The volume per atom, elastic constant C44 and elastic constant C13 shown here for 10 crystals of four elements were obtained by calculation, with MACE-MPA-0 as the method and MACE as the program.

```
crystal	structure	volume per atom (Å³)	C44 (GPa)	C13 (GPa)
HfCr5CN5	P3m1	8.940	130.1	202.1
TaNbMn2Ru4	R-3m	14.971	102.5	157.9
Ti3NiPt2Ge3	I-4m2	17.164	68.2	127.5
NbCo6Si3Ge3	P6mm	12.418	67.8	110.3
ErCoCuB2	I-4m2	11.231	90.2	107.6
Y3Sc2In3O12	R3	13.525	62.7	96.2
InAg5BiO6	P312	15.438	10.9	67.1
LaBiTeO2	I4mm	21.602	8.4	47.2
GaInSbAs	R3m	30.179	19.1	26.1
Ca3BiAs2P	P-6m2	35.851	12.2	12.2
```

The elastic constant C13 and the volume per atom tend to run against each other. Where the elastic constant C13 is higher, the volume per atom is mostly smaller. The tendency does not always hold. For TaNbMn2Ru4 the elastic constant C13 is 157.9 GPa, for ErCoCuB2 it is 107.6 GPa. The volume per atom of TaNbMn2Ru4 is 14.971 Å³, which is larger than the 11.231 Å³ of ErCoCuB2.